For 13 crystals of space group P4mm that contain nitrogen, the lattice parameter a and density of states near the Fermi level listed here come from calculations with PBE, carried out in Quantum ESPRESSO 7.5.

```
crystal       a (Å)  DOS within 0.2 eV of the Fermi level (states/eV per atom)
CrAlW2N2     2.8950                                                       0.61
NbCr2WN2     2.9986                                                       0.38
NbCr2MoN2    2.9988                                                       0.43
HfNbCr2N2    3.0707                                                       0.40
Hf2WMoN4     3.1005                                                       0.54
ZrHf2MoN4    3.1879                                                       0.48
Zr2HfTaN4    3.2061                                                       0.34
Hf3TiC2N2    3.2174                                                       0.25
MoBiN3       3.8718                                                       0.13
LaMoN3       3.8851                                                       0.10
Ti2ZnN2      3.9182                                                       0.51
Ti2CdN2      3.9228                                                       0.52
Mn2Ni3Pd3N2  4.0046                                                       0.66
```

Comparing the density of states near the Fermi level with the lattice parameter a reveals no obvious pattern among these crystals. A mean lattice parameter a of 2.9908 Å for the 4 crystals that contain chromium stands against 3.5905 Å for all the others. The largest lattice parameter a in the table belongs to Mn2Ni3Pd3N2, at 4.0046 Å, while CrAlW2N2 sits at the other end with 2.8950 Å.